## Point defects in crystals that contain silicon, calculated change in volume per atom and maximum gap near the Fermi level

This table holds calculated values of the change in volume per atom and maximum gap near the Fermi level for 9 point defects in crystals that contain silicon. All calculations used r2SCAN+rVV10 and were run in the unnamed plane-wave code.

```
crystal     crystal structure                                                                defect  change in volume (%)  max. gap near the Fermi level (eV)
CdSiP2                  I-42d                                            Au-doped, cell of 40 atoms                -0.864                                 1.1
Ni2SiO4                spinel                                             F-doped, cell of 28 atoms                 1.972                                 1.0
Mg2Si            antifluorite                                            Al-doped, cell of 48 atoms                -0.731                                 0.4
Cu2HgSiTe4              I-42m                                            Au-doped, cell of 40 atoms                -0.926                                 0.3
SiO2                    I-42d                                                              6.25% Fe                 0.238                                 2.4
Si2Ge                   P-3m1  Ga-doped, −1.2% biaxial strain in the (0001) plane, cell of 54 atoms                 0.209                                 0.5
Si2N2O                 Cmc2_1                                            Au-doped, cell of 40 atoms                 1.301                                 3.5
Cd2Si2As3P                 C2                                            Ge-doped, cell of 32 atoms                 0.986                                 0.8
HfSiO4               I4_1/amd                                             W-doped, cell of 48 atoms                 2.288                                 3.2
```

At the top of the range in maximum gap near the Fermi level sits Au-doped Si2N2O with 3.5 eV, and at the bottom Au-doped Cu2HgSiTe4 with 0.3 eV. In most cases, the crystal with the larger change in volume per atom also has the larger maximum gap near the Fermi level. An example that does not fit is F-doped Ni2SiO4, whose change in volume per atom (1.972 %) is larger than that of SiO2 with 6.25% Fe (0.238 %), although its maximum gap near the Fermi level (1.0 eV) is smaller than that of SiO2 with 6.25% Fe (2.4 eV). Likewise, Ga-doped Si2Ge has a larger change in volume per atom than Au-doped CdSiP2, at 0.209 % compared with -0.864 %, and still its maximum gap near the Fermi level is smaller, with 0.5 eV for Ga-doped Si2Ge against 1.1 eV for Au-doped CdSiP2. The 4 crystals that contain oxygen have a mean maximum gap near the Fermi level of 2.5 eV, the others one of 0.6 eV.